## Calculated density of states near the Fermi level, degree of spin polarisation near the Fermi level and maximum atomic spin moment of crystals that contain manganese

Below are 19 crystals that contain manganese with their density of states near the Fermi level, degree of spin polarisation near the Fermi level and maximum atomic spin moment. The values come from r2SCAN calculations in VASP. Structural relaxation had been carried out beforehand with PBE. The mean atomic mass needs no calculation beyond the formula itself.

```
crystal	structure	DOS within 0.2 eV of the Fermi level (states/eV per atom)	mean atomic mass (u)	degree of spin polarisation (%)	max. spin moment of an atom (μB)
Mn6AlBSb	P-6	0.55	54	25	3.21
MnCu3	P4/mmm	0.33	61	15	3.84
MnFeNi2	I-4m2	0.45	57	36	3.64
Mg2MnB6	C2/m	0.20	19	14	3.43
BaMn2As2	I4/mmm	0.72	79	5	3.34
MnPdPt2	P4mm	0.80	138	23	4.09
Mn3Si	Fm-3m	0.84	48	28	2.86
Mn2Ni3Pd3	P-4m2	0.61	76	51	4.02
Mn2Fe2Ni3Pd	Pmmm	0.53	63	45	3.77
MnSnTe3	R3	0.47	111	20	4.07
MnP	Pnma	0.45	43	39	1.82
Mn2SbAs	P-6m2	0.47	77	2	3.59
MnCo2RuPb2	P-3m1	0.46	115	13	3.75
MnFeB2	Amm2	0.40	33	15	2.50
MnCoNiPd	Pmmm	0.53	70	49	3.82
GdMn2Ge2	I4/mmm	0.57	82	19	6.84
MnGaGe	P4/nmm	0.50	66	7	3.03
VMnBi2	P-3m1	0.56	131	72	3.91
MnCo3	P-6m2	0.71	58	50	3.13
```

At 6.84 μB, the maximum atomic spin moment of GdMn2Ge2 is the largest in the table. That of MnP, 1.82 μB, is the smallest. There is a general tendency for the maximum atomic spin moment to increase with the mean atomic mass. BaMn2As2 and MnCu3 go against this: BaMn2As2 has the higher mean atomic mass (79 u against 61 u), yet its maximum atomic spin moment is smaller (3.34 μB against 3.84 μB).